## Survey of elastic constant C11 and density of states at the Fermi level across crystals that contain oxygen

The table below lists the elastic constant C11 and density of states at the Fermi level of 6 crystals that contain oxygen, calculated with PBEsol in the unnamed plane-wave code.

```
crystal           structure  C11 (GPa)  DOS at the Fermi level (states/eV per atom)
In2O                  Pn-3m         75                                         0.48
RuO2                 rutile        315                                         0.57
Ba2HfNbO6            P4/mmm        355                                         0.23
MoO3              ReO3 type        579                                         0.17
SrNbO3     cubic perovskite        382                                         0.24
SrFeO2               P4/mmm        257                                         0.81
```

Among the crystals in the table, SrFeO2 has the highest density of states at the Fermi level, at 0.81 states/eV per atom, and MoO3 has the lowest density of states at the Fermi level, at 0.17 states/eV per atom. Crystals with a higher density of states at the Fermi level tend to have a lower elastic constant C11, although the trend is not without exceptions. One departure from the trend concerns RuO2 and In2O. With 0.57 states/eV per atom against 0.48 states/eV per atom, RuO2 has the higher density of states at the Fermi level, but its elastic constant C11 (315 GPa) is higher than that of In2O (75 GPa).